## Crystals that contain manganese: calculated density of states near the Fermi level and net spin moment per atom

For 12 crystals that contain manganese, we calculated the density of states near the Fermi level and net spin moment per atom with LDA, using SIESTA. The results are given below. Unlike the other columns, the mean atomic mass is derived from the formula rather than calculated.

```
crystal           DOS within 0.2 eV of the Fermi level (states/eV per atom)  mean atomic mass (u)  net moment per atom (μB)
MnRh (CsCl type)                                                        0.8                    79                       2.0
MnFePdPt (Pmm2)                                                         1.1                   103                       1.7
Mn2FePt3 (Cmmm)                                                         1.2                   125                       1.5
MnCoPd2 (C2/m)                                                          1.2                    82                       1.4
MnAu2 (I4/mmm)                                                          0.3                   150                       1.3
MnSn2 (P4/mmm)                                                          0.8                    97                       0.9
MnGaSe2Br (P2/m)                                                        0.3                    73                       0.9
MnGaSe2I (P2/m)                                                         0.4                    82                       0.9
MnCo3 (P-6m2)                                                           1.4                    58                       0.4
MnAlBi2O6 (I4/m)                                                        0.1                    60                       0.4
ScZrMnCo (P4mm)                                                         0.9                    63                       0.2
MnAl2 (P4/mmm)                                                          0.8                    36                       0.1
```

Where the mean atomic mass is higher, the net spin moment per atom is usually larger too. MnAu2 departs from this trend. Its mean atomic mass is higher than that of MnRh (150 u against 79 u), yet its net spin moment per atom is smaller (1.3 μB against 2.0 μB). The largest net spin moment per atom in the set belongs to MnRh, at 2.0 μB, while MnAl2 has the smallest net spin moment per atom, at 0.1 μB.